The following table presents calculated values of the volume per atom, elastic constant C11 and density for 7 crystals that contain indium. The calculations were performed in VASP with optPBE-vdW.

| crystal | volume per atom (Å³) | C11 (GPa) | density (g/cm³) |
|---|---|---|---|
| InCuO2 (R-3m) | 14.351 | 162.9 | 6.08 |
| InAgO2 (R-3m) | 15.433 | 157.8 | 6.85 |
| InAuPd2 (P4/mmm) | 17.345 | 180.8 | 12.56 |
| InCu2Au (P4/mmm) | 16.181 | 141.8 | 11.26 |
| InNi2Au (P4/mmm) | 15.078 | 201.0 | 11.82 |
| MnIn2 (P4/mmm) | 21.796 | 123.5 | 7.23 |
| InAg2Au (P4/mmm) | 19.282 | 97.8 | 11.36 |

The elastic constant C11 ranges from 97.8 GPa for InAg2Au to 201.0 GPa for InNi2Au. The volume per atom and the elastic constant C11 tend to move in opposite directions: crystals with a larger volume per atom mostly show a lower elastic constant C11. The tendency does not hold for InAuPd2 and InAgO2. The volume per atom is 17.345 Å³ for InAuPd2 and 15.433 Å³ for InAgO2, but the elastic constant C11 of InAuPd2, 180.8 GPa, is higher than the 157.8 GPa of InAgO2.